The 7 crystals of space group Pm in the following table were each treated with PET-OMat-S in UPET 0.3.1, and the table shows the calculated volume per atom and Young's modulus.

```json
[
  {"crystal": "PtIr3Si3Ge", "volume per atom (Å³)": 15.113, "Young's modulus (GPa)": 211.82},
  {"crystal": "VPdSiGe", "volume per atom (Å³)": 15.166, "Young's modulus (GPa)": 161.25},
  {"crystal": "Pd3PtSi4", "volume per atom (Å³)": 15.151, "Young's modulus (GPa)": 156.91},
  {"crystal": "Fe9CoPdPt", "volume per atom (Å³)": 12.566, "Young's modulus (GPa)": 152.73},
  {"crystal": "Sc3B5As7P", "volume per atom (Å³)": 17.204, "Young's modulus (GPa)": 87.89},
  {"crystal": "GaIn3SbN3", "volume per atom (Å³)": 18.327, "Young's modulus (GPa)": 84.35},
  {"crystal": "Sr4Ca4Ge3Sn", "volume per atom (Å³)": 32.099, "Young's modulus (GPa)": 48.13}
]
```

At the top of the range for Young's modulus is PtIr3Si3Ge, with 211.82 GPa. At the bottom is Sr4Ca4Ge3Sn, with 48.13 GPa. The volume per atom and the Young's modulus broadly move in opposite directions. A crystal with a larger volume per atom will usually have a lower Young's modulus, though not always. The trend does not hold everywhere. Compare VPdSiGe and Fe9CoPdPt, with a volume per atom of 15.166 Å³ and 12.566 Å³ respectively. Although VPdSiGe has the larger volume per atom, its Young's modulus of 161.25 GPa is higher than the 152.73 GPa found for Fe9CoPdPt. Averaged over the 3 crystals that contain silicon, the Young's modulus is 176.66 GPa. The remaining crystals average 93.27 GPa.